Below are effective electron mass and minimum direct gap of 6 crystals of space group Imm2, calculated with SCAN using VASP. The structures used here had earlier been relaxed with r2SCAN. The mean atomic mass is not a calculated result. It follows from the formula.

```
crystal    mean atomic mass (u)  electron mass (mₑ)  minimum direct gap (eV)
LaSc3O6                    37.0               2.115                     4.14
LaSc3S6                    46.6               0.708                     1.39
LaSc3Se6                   74.8               0.667                     1.01
Mg5TeSeS3                  42.4               0.272                     2.59
Zn5TeSeS3                  63.0               0.154                     1.58
Cd5TeSeS3                  86.5               0.105                     0.82
```

Crystals with a larger effective electron mass mostly have a lower mean atomic mass. LaSc3S6 and Mg5TeSeS3 go against this: LaSc3S6 has the larger effective electron mass of the two (0.708 mₑ against 0.272 mₑ), yet its mean atomic mass is higher, 46.6 u against 42.4 u.